### Survey of Drude plasma energy and Grüneisen parameter across crystals that contain aluminium

This section reports calculated Drude plasma energy and Grüneisen parameter for 6 crystals that contain aluminium. All values come from PBEsol calculations carried out in Quantum ESPRESSO.

| crystal | Drude plasma energy (eV) | Grüneisen parameter at 300 K |
|---|---|---|
| AlGaRu2 (Heusler) | 7.146 | 2.04 |
| AlRh (CsCl type) | 4.917 | 1.95 |
| LiAl2Pd (Heusler) | 7.130 | 1.75 |
| NbAlRu2 (Heusler) | 1.595 | 1.74 |
| Li2AlPd (F-43m) | 7.439 | 1.45 |
| TiAl (P4/mmm) | 4.939 | 1.38 |

The Grüneisen parameter ranges from 1.38 for TiAl up to 2.04 for AlGaRu2. There is no evident trend linking the Drude plasma energy to the Grüneisen parameter across these entries.